Sheets that contain selenium and their band gap, effective electron mass and effective hole mass

For 10 sheets that contain selenium, this entry gives band gap, effective electron mass and effective hole mass as obtained from GLLB-SC calculations in GPAW. Relaxed structures served as input, obtained beforehand with r2SCAN.

<table>
<tr><th>crystal</th><th>band gap (eV)</th><th>electron mass (mₑ)</th><th>hole mass (mₑ)</th></tr>
<tr><td>HfPtSe3S</td><td>1.029</td><td>0.450</td><td>0.35</td></tr>
<tr><td>Mo4Te3Se4S</td><td>1.780</td><td>0.588</td><td>0.64</td></tr>
<tr><td>ScGeBiSe4</td><td>1.788</td><td>0.281</td><td>0.50</td></tr>
<tr><td>Mo2TeSe3</td><td>1.833</td><td>0.538</td><td>0.64</td></tr>
<tr><td>Mo2TeSe2S</td><td>1.875</td><td>0.468</td><td>0.62</td></tr>
<tr><td>WMoTeSe3</td><td>1.889</td><td>0.426</td><td>0.53</td></tr>
<tr><td>Mo4TeSe4S3</td><td>1.959</td><td>0.503</td><td>0.60</td></tr>
<tr><td>WMo3Se6S2</td><td>2.014</td><td>0.438</td><td>0.55</td></tr>
<tr><td>MoSeS</td><td>2.072</td><td>0.475</td><td>0.57</td></tr>
<tr><td>Pb2SeS</td><td>2.701</td><td>0.183</td><td>0.31</td></tr>
</table>

In this set the effective electron mass is largest for Mo4Te3Se4S (0.588 mₑ) and smallest for Pb2SeS (0.183 mₑ). The effective electron mass and the effective hole mass mostly rise together in this table. Compared with WMoTeSe3, HfPtSe3S has a larger effective electron mass, 0.450 mₑ against 0.426 mₑ. Even so, its effective hole mass of 0.35 mₑ is smaller than that of WMoTeSe3, 0.53 mₑ. Among the 7 crystals that contain molybdenum, the effective electron mass averages 0.491 mₑ. The remaining crystals average 0.305 mₑ.